None of the values below were measured. The mean nearest-neighbour distance and density of these 13 crystals that contain gallium were calculated with PBE in GPAW. Measured volumes are usually a bit smaller than those from PBE, so its densities tend to be slightly low.

| crystal | structure | mean nearest-neighbour distance (Å) | density (g/cm³) |
|---|---|---|---|
| Ga2In2AsP3 | Amm2 | 2.4716 | 4.6 |
| GaIn7 | Cmmm | 3.2202 | 7.0 |
| GaNi2As | Pmn2_1 | 2.3676 | 7.9 |
| GaIn2As3 | Cc | 2.5586 | 5.3 |
| GaNi3Bi | P-6m2 | 2.4386 | 9.7 |
| AlGaIn2Se6 | P-6m2 | 2.6057 | 5.2 |
| Ga3AlAs4 | Amm2 | 2.4900 | 4.7 |
| ZnGa2 | P4/mmm | 2.6761 | 6.2 |
| AlGa3P2N2 | P3m1 | 2.1052 | 4.2 |
| LaAl2Ga2 | I4/mmm | 2.7423 | 5.3 |
| GaNi6Sn | P-6m2 | 2.5357 | 9.1 |
| GaCd2CuTe4 | Cm | 2.6844 | 5.6 |
| GaInSbN | R3m | 2.2266 | 5.9 |

As for density and mean nearest-neighbour distance, the table gives no sign that one tracks the other.